In a series of SevenNet 0.13.0 calculations with SevenNet-l3i5+D3(BJ), the Debye temperature, longitudinal speed of sound, shear modulus and mean nearest-neighbour distance were determined for 13 crystals that contain oxygen, and the table summarizes the outcome.

<table>
<tr><th>crystal</th><th>elastic Debye temperature (K)</th><th>longitudinal speed of sound (km/s)</th><th>shear modulus (GPa)</th><th>mean nearest-neighbour distance (Å)</th></tr>
<tr><td>Ba2ZrSnO6 (P4/mmm)</td><td>508.44</td><td>6.49</td><td>93.07</td><td>2.26</td></tr>
<tr><td>Ba2ZrPbO6 (I4/m)</td><td>344.34</td><td>5.27</td><td>47.16</td><td>2.26</td></tr>
<tr><td>LuYO3 (P3m1)</td><td>331.52</td><td>5.09</td><td>42.95</td><td>2.24</td></tr>
<tr><td>NaBiO3 (R-3c)</td><td>333.97</td><td>4.76</td><td>38.99</td><td>2.16</td></tr>
<tr><td>MgCd4O5 (R3m)</td><td>242.74</td><td>4.73</td><td>18.94</td><td>2.14</td></tr>
<tr><td>ScNbPb2O6 (Amm2)</td><td>330.44</td><td>4.62</td><td>43.86</td><td>2.05</td></tr>
<tr><td>Y2Al3GaIn2O12 (R3)</td><td>545.89</td><td>7.04</td><td>74.76</td><td>2.00</td></tr>
<tr><td>ZnO (zinc blende)</td><td>377.60</td><td>5.87</td><td>37.12</td><td>1.99</td></tr>
<tr><td>AlInO3 (Imma)</td><td>618.55</td><td>7.13</td><td>101.89</td><td>1.95</td></tr>
<tr><td>HfGeO4 (Cmmm)</td><td>555.68</td><td>6.81</td><td>109.65</td><td>1.94</td></tr>
<tr><td>HfGeO4 (P2/c)</td><td>394.65</td><td>5.88</td><td>52.39</td><td>1.91</td></tr>
<tr><td>AlNO4 (P3_221)</td><td>551.25</td><td>6.63</td><td>36.67</td><td>1.44</td></tr>
<tr><td>SiCO4 (C222_1)</td><td>683.07</td><td>6.75</td><td>58.47</td><td>1.43</td></tr>
</table>

As a rule, though not without exceptions, the crystals with a larger mean nearest-neighbour distance are those with a lower Debye temperature. One pair that departs from this trend is Ba2ZrSnO6 and ScNbPb2O6. Although the mean nearest-neighbour distance of Ba2ZrSnO6 is larger (2.26 Å compared with 2.05 Å), its Debye temperature of 508.44 K is higher than the 330.44 K found for ScNbPb2O6. With mean nearest-neighbour distance values of 2.26 Å and 2.24 Å, Ba2ZrSnO6 and LuYO3 are nearly equal in this respect, while their Debye temperature values, 508.44 K and 331.52 K, are clearly apart.